For 14 crystals of space group I-4m2, the elastic constant C33, Poisson's ratio and transverse speed of sound were calculated with PET-MAD-S 1.6 using UPET. The results are collected in the following table.

| crystal | C33 (GPa) | Poisson's ratio | transverse speed of sound (km/s) |
|---|---|---|---|
| Zn3Te2Se | 72.95 | 0.276 | 2.19 |
| Mg3Hg2Te5 | 45.68 | 0.359 | 1.45 |
| Ge5Pb | 82.78 | 0.276 | 2.17 |
| NbWO4 | 319.57 | 0.313 | 3.19 |
| Hf4CN2 | 411.75 | 0.195 | 3.33 |
| WMoC | 467.14 | 0.295 | 3.30 |
| Si5Sn | 123.43 | 0.253 | 3.77 |
| Mg2Zn2HgSe5 | 71.51 | 0.326 | 2.02 |
| AlIn2As2P | 90.50 | 0.291 | 2.56 |
| In2CuBiSe2 | 59.87 | 0.331 | 1.72 |
| Be2Cd3Se4S | 94.29 | 0.324 | 2.17 |
| AlGa2BiAs2 | 88.00 | 0.245 | 2.51 |
| ZrHf2TiN4 | 511.79 | 0.251 | 3.65 |
| Mg3Te2Se | 51.30 | 0.332 | 2.02 |

The highest transverse speed of sound in the table belongs to Si5Sn (3.77 km/s), the lowest to Mg3Hg2Te5 (1.45 km/s). Crystals with a higher transverse speed of sound tend to have a higher elastic constant C33 as well, although the relation is not strict. One departure from the trend concerns Si5Sn and WMoC. With a transverse speed of sound of 3.77 km/s, Si5Sn lies above WMoC at 3.30 km/s, but its elastic constant C33, 123.43 GPa, is lower than that of WMoC, 467.14 GPa.